**Data brief: outward shift of the neighbours, maximum shift of a host atom and defect formation energy of point defects in crystals that contain cobalt**

Calculations with PET-OMat-S in UPET gave the outward shift of the neighbours, maximum shift of a host atom and defect formation energy of 9 point defects in crystals that contain cobalt, which are listed in the table.

```
crystal     crystal structure                                             defect  mean outward shift of neighbours (Å)  max. shift of a host atom (Å)  defect formation energy (eV)
HfCo2             cubic Laves                       Hf vacancy, cell of 23 atoms                                -0.049                           0.46                         2.015
TaCo3CuW                  R3m                Co-on-Ta antisite, cell of 24 atoms                                -0.041                           0.20                         0.996
CoNi3Si4                   Pm  Co-on-Si antisite (site 1 of 4), cell of 32 atoms                                 0.038                           0.18                         2.137
Fe6Co5Ni                 Pmmm         Co vacancy (site 3 of 3), cell of 23 atoms                                -0.090                           0.10                         1.522
Zr4Co7Si6               Im-3m  Si-on-Co antisite (6-fold site), cell of 34 atoms                                 0.089                           0.09                         2.038
FeCo2Si               Heusler                Si-on-Fe antisite, cell of 32 atoms                                -0.049                           0.05                        -0.461
FeCo2Ni                  P3m1                       Ni vacancy, cell of 35 atoms                                -0.024                           0.04                         1.795
Mn2GaCo4Si               R-3m                       Mn vacancy, cell of 31 atoms                                -0.013                           0.04                         1.925
Al3FeCo4                Im-3m                Co-on-Al antisite, cell of 32 atoms                                -0.021                           0.02                         1.654
```

Where the outward shift of the neighbours was larger, the defect formation energy was usually higher too. The Co-on-Al antisite in Al3FeCo4 and the Hf vacancy in HfCo2 went against this tendency. The Co-on-Al antisite in Al3FeCo4 had the larger outward shift of the neighbours (-0.021 Å against -0.049 Å), yet its defect formation energy (1.654 eV) was lower than that of the Hf vacancy in HfCo2 (2.015 eV). The 4 crystals that contain iron had a mean defect formation energy of 1.127 eV. The others had a mean of 1.822 eV.

The defect energies assumed neutral defects and exchange of atoms with the pure elements.